**Survey of crystals of three elements: elastic constant C44 and mean nearest-neighbour distance**

Each of the 11 crystals of three elements in the table has its elastic constant C44 and mean nearest-neighbour distance from a calculation with MACE-MPA-0, run in MACE 0.3.16.

```
crystal            C44 (GPa)  mean nearest-neighbour distance (Å)
HfCdSb2 (P3m1)             6                                 2.86
NiPb3P4 (I-42m)            7                                 2.39
SiGeS4 (I-4)              22                                 2.17
Al5As4P (R3m)             32                                 2.45
Ta3NbN4 (P3m1)            40                                 1.96
LaYO3 (P3m1)              62                                 2.34
ZrZnSi (P-62m)            86                                 2.59
MnRh2Sn (Heusler)         94                                 2.73
TiSiO4 (I-4m2)           101                                 1.82
TiRu2Sn (Heusler)        126                                 2.71
Ti4C3N (Pm-3m)           191                                 2.16
```

Sorting by elastic constant C44 leaves the mean nearest-neighbour distance without a recognisable pattern. The mean nearest-neighbour distance ranges from 1.82 Å for TiSiO4 to 2.86 Å for HfCdSb2.